**The density, formation energy and volume per atom of crystals of space group P2_1/c**

The table below gives the density, formation energy and volume per atom of 14 crystals of space group P2_1/c, calculated with SevenNet-l3i5 in SevenNet 0.13.0. Unlike the other columns, the mean atomic mass needs no calculation, since the formula alone fixes it.

| crystal | density (g/cm³) | formation energy (eV/atom) | volume per atom (Å³) | mean atomic mass (u) |
|---|---|---|---|---|
| CoAgBi4 | 10.736 | 0.097 | 25.85 | 167.12 |
| ZnSnN2 | 6.028 | 0.058 | 14.61 | 53.03 |
| CoAgSb4 | 7.787 | −0.064 | 23.24 | 108.97 |
| CdNiSb4 | 7.290 | −0.068 | 24.99 | 109.69 |
| CoAgAs4 | 7.037 | −0.080 | 18.35 | 77.75 |
| CoAgP4 | 5.136 | −0.152 | 15.66 | 48.45 |
| CoAs2 | 7.336 | −0.345 | 15.75 | 69.59 |
| TcO2 | 6.591 | −1.396 | 10.91 | 43.00 |
| TiSe2O6 | 3.690 | −1.519 | 15.09 | 33.53 |
| NbNO | 6.125 | −1.654 | 11.11 | 40.97 |
| ZrGeO4 | 5.514 | −2.381 | 11.44 | 37.98 |
| HfGeO4 | 7.809 | −2.510 | 11.17 | 52.52 |
| HfSnO4 | 7.881 | −2.566 | 12.68 | 60.20 |
| MgSiO3 | 3.090 | −2.806 | 10.79 | 20.08 |

If we sort the table by volume per atom, CoAgBi4 comes out on top with 25.85 Å³ and MgSiO3 at the bottom with 10.79 Å³. You will see that mean atomic mass and volume per atom tend to rise together: where the mean atomic mass is higher, the volume per atom is mostly larger as well. HfGeO4 and TiSe2O6 run against this: HfGeO4 has the higher mean atomic mass (52.52 u against 33.53 u), yet its volume per atom is smaller (11.17 Å³ against 15.09 Å³). The 7 crystals that contain oxygen have a mean volume per atom of 11.88 Å³. For the others the mean is 19.78 Å³.